The outward shift of the neighbours and maximum shift of a host atom of point defects in crystals that contain oxygen

The outward shift of the neighbours and maximum shift of a host atom of 11 point defects in crystals that contain oxygen are given in the table below. None of these values is measured: each was calculated with CHGNet 0.3.0+D3(BJ) in the chgnet package.

| crystal | crystal structure | defect | mean outward shift of neighbours (Å) | max. shift of a host atom (Å) |
|---|---|---|---|---|
| LiCo3O6 | C2/m | Co vacancy (site 1 of 2), cell of 29 atoms | 0.129 | 1.596 |
| Li2HfWO6 | R3 | Hf vacancy, cell of 39 atoms | 0.188 | 0.598 |
| MgZnO2 | P3m1 | Zn vacancy (site 2 of 3), cell of 35 atoms | 0.243 | 0.509 |
| ZnSiO3 | R32 | O vacancy (2-fold site), cell of 39 atoms | 0.290 | 0.295 |
| HfO2 | – | Hf vacancy, sheet, cell of 35 atoms | 0.277 | 0.278 |
| LiTaO3 | Cmcm | Li vacancy, cell of 29 atoms | 0.143 | 0.244 |
| ZrHfSi2O8 | I-4m2 | Si vacancy (site 2 of 2), cell of 47 atoms | 0.165 | 0.186 |
| Ba2HfTiO6 | Fm-3m | Ti-on-Hf antisite, cell of 40 atoms | -0.058 | 0.143 |
| SrTiO3 | P4/mmm | Sr vacancy, +1.5% biaxial strain in the (001) plane, cell of 29 atoms | 0.076 | 0.094 |
| NaCrO2 | R-3m | Na vacancy, cell of 27 atoms | 0.042 | 0.091 |
| NiO2 | P-3m1 | O vacancy, −0.5% biaxial strain in the (0001) plane, cell of 26 atoms | 0.046 | 0.088 |

Looking at the maximum shift of a host atom, the two ends of the range are the Co vacancy in LiCo3O6 at 1.596 Å and the O vacancy in NiO2 at 0.088 Å. Crystals whose outward shift of the neighbours is larger mostly turn out to have a larger maximum shift of a host atom as well. The Hf vacancy in HfO2 goes against this. Its outward shift of the neighbours is larger than that of the Co vacancy in LiCo3O6 (0.277 Å against 0.129 Å), yet its maximum shift of a host atom is smaller (0.278 Å against 1.596 Å). For the 3 crystals that contain lithium, the average maximum shift of a host atom comes to 0.813 Å, against 0.210 Å for the remaining crystals.